The table lists the electron affinity, minimum direct gap and ionisation energy of 11 films that contain oxygen. All values were calculated with PBEsol in GPAW 26.7.0. The calculations used structures relaxed earlier with r2SCAN.

```
crystal,crystal structure,film,electron affinity (eV),minimum direct gap (eV),ionisation energy (eV)
SiO2(001),P4_12_12,8.9 Å,3.7,4.09,7.8
BaGeO3(001),P2_12_12_1,12.8 Å,1.7,3.51,5.1
MgSiO3(001),C2/c,9.8 Å,3.1,3.15,6.2
PbSO3(010),P2_1/m,10.6 Å,2.9,2.91,5.8
GeO2(001),P4_12_12,9.0 Å,5.4,2.32,7.7
AgReO4(001),I4_1/a,5.7 Å,5.3,1.99,7.1
LaCuO2(11-20),R-3m,9.6 Å,1.5,1.92,3.4
LiInO2(110),I4_1/amd,7.7 Å,3.9,1.50,5.2
PbO2(001),rutile,3.4 Å,6.3,1.31,7.6
Ag2CO3(001),P2_1/m,9.8 Å,5.1,1.23,6.2
KAlMo2O8(10-10),P-3m1,9.7 Å,5.9,0.63,6.4
```

Where the electron affinity is larger, the ionisation energy is mostly higher too. An exception appears with KAlMo2O8(10-10) and SiO2(001). With 5.9 eV, KAlMo2O8(10-10) has the larger electron affinity, while SiO2(001) has 3.7 eV. The ionisation energy of KAlMo2O8(10-10), 6.4 eV, is lower than the 7.8 eV of SiO2(001). The ionisation energy ranges from 3.4 eV for LaCuO2(11-20) to 7.8 eV for SiO2(001).